For each of 11 films that contain manganese, the table gives net spin moment per atom and mean nearest-neighbour distance. The values come from calculations with LDA, carried out in Quantum ESPRESSO 7.5.

| crystal | crystal structure | film | net moment per atom (μB) | mean nearest-neighbour distance (Å) |
|---|---|---|---|---|
| Mn3SeS2(010) | Immm | 4.9 Å | 1.9 | 2.381 |
| MnFe2Si(110) | Heusler | 7.7 Å | 0.5 | 2.316 |
| MnGe(001) | P2_13 | 6.9 Å | 0.9 | 2.369 |
| TiMnCo2(110) | Heusler | 6.0 Å | 0.9 | 2.379 |
| MnCo2Si(110) | Heusler | 3.9 Å | 1.1 | 2.321 |
| MnCrGe2(110) | Heusler | 6.2 Å | 0.9 | 2.478 |
| MnGa(110) | P4/mmm | 9.4 Å | 1.2 | 2.531 |
| MnCdTe2(11-20) | P-3m1 | 4.1 Å | 1.2 | 2.794 |
| MnBi(11-20) | NiAs type | 8.3 Å | 1.6 | 2.725 |
| MnS(110) | rock salt | 6.8 Å | 1.7 | 2.300 |
| MnCoSi(010) | Pnma | 5.3 Å | 1.2 | 2.269 |

The data give no consistent trend of net spin moment per atom with mean nearest-neighbour distance. Although MnFe2Si(110) and MnS(110) are close in mean nearest-neighbour distance, at 2.316 Å and 2.300 Å, they differ clearly in net spin moment per atom, at 0.5 μB and 1.7 μB.